### Table of band gap, electron affinity and ionisation energy for films that contain hafnium

For 6 films that contain hafnium, the band gap, electron affinity and ionisation energy were calculated with r2SCAN using GPAW, and the results are collected below. The structures had been relaxed with PBE before these calculations.

```
crystal      crystal structure    film  band gap (eV)  electron affinity (eV)  ionisation energy (eV)
HfO2(100)             P4_2/nmc   9.0 Å           3.61                     1.7                   5.267
HfTiS4(010)                 Pc   6.2 Å           1.52                     5.4                   6.920
HfSnO4(010)             P2_1/m   7.0 Å           3.38                     4.1                   7.515
HfSiSe(100)             P4/nmm   7.1 Å           0.29                     4.7                   5.030
HfCdO3(001)               C2/m  14.1 Å           3.08                     3.3                   6.409
HfGeO4(100)               Cmmm  13.1 Å           1.47                     6.8                   8.308
```

Values of band gap range from 0.29 eV for HfSiSe(100) to 3.61 eV for HfO2(100). Crystals with a larger band gap tend to have a smaller electron affinity. Compared with HfSiSe(100), HfTiS4(010) has a larger band gap (1.52 eV versus 0.29 eV) and yet a larger electron affinity (5.4 eV versus 4.7 eV).